# Crystals of space group P4/nmm and their calculated mean nearest-neighbour distance, density and band gap

All mean nearest-neighbour distance, density and band gap values for the 10 crystals of space group P4/nmm below were calculated in VASP at the rev-vdW-DF2 level.

| crystal | mean nearest-neighbour distance (Å) | density (g/cm³) | band gap (eV) |
|---|---|---|---|
| WO3 | 1.837 | 6.803 | 0.474 |
| RbLiSe | 2.923 | 3.619 | 2.312 |
| ZnGe2O3 | 2.065 | 4.829 | 0.000 |
| P2Te | 2.411 | 4.808 | 0.000 |
| AlCu | 2.530 | 5.514 | 0.000 |
| BaGeCl4 | 2.720 | 3.642 | 2.911 |
| SrGeCl4 | 2.674 | 3.327 | 3.035 |
| CdO | 2.274 | 7.628 | 0.000 |
| ZnSn2O3 | 2.173 | 5.609 | 0.000 |
| CaGeCl4 | 2.636 | 2.936 | 2.970 |

There is a general tendency for the band gap to be smaller in crystals whose density is higher. The tendency does not hold for every pair. WO3 has the higher density (6.803 g/cm³ against 4.829 g/cm³ for ZnGe2O3), yet its band gap of 0.474 eV is larger than that of ZnGe2O3, at 0.000 eV. Along the series CaGeCl4 2.970 eV, SrGeCl4 3.035 eV, BaGeCl4 2.911 eV, the band gap does not change in one direction all the way.